### Crystals that contain silver and their calculated density, bulk modulus and mean nearest-neighbour distance

Calculations with PBEsol in VASP 6.6.1 provide the density, bulk modulus and mean nearest-neighbour distance of the 8 crystals that contain silver compiled below.

```
crystal      structure  density (g/cm³)  bulk modulus (GPa)  mean nearest-neighbour distance (Å)
LiAl3Ag2Te6       P31m            5.657                50.2                               2.7348
CuAgI2           P-4m2            5.951                40.9                               2.6366
CuAgBr2         P4/mmm            6.612                58.5                               2.7494
Mg2Ag2BiSb       P-4m2            7.035                63.5                               2.8236
Ag2WO4          spinel            7.737                86.8                               1.9834
ScAg4             I4/m            9.212               112.6                               2.8815
TiAlAgIr         F-43m           10.389               185.6                               2.6899
AgAu2N          P4/mmm           11.285               107.5                               2.1112
```

Within the present data, the mean nearest-neighbour distance gives no clear indication of the density. The mean nearest-neighbour distance of ScAg4, 2.8815 Å, is the largest mean nearest-neighbour distance in the set. At the other end lies Ag2WO4, with 1.9834 Å.

Not all of these crystals are necessarily accessible. Calculations of this kind do not decide the question, and some crystals exist only on paper.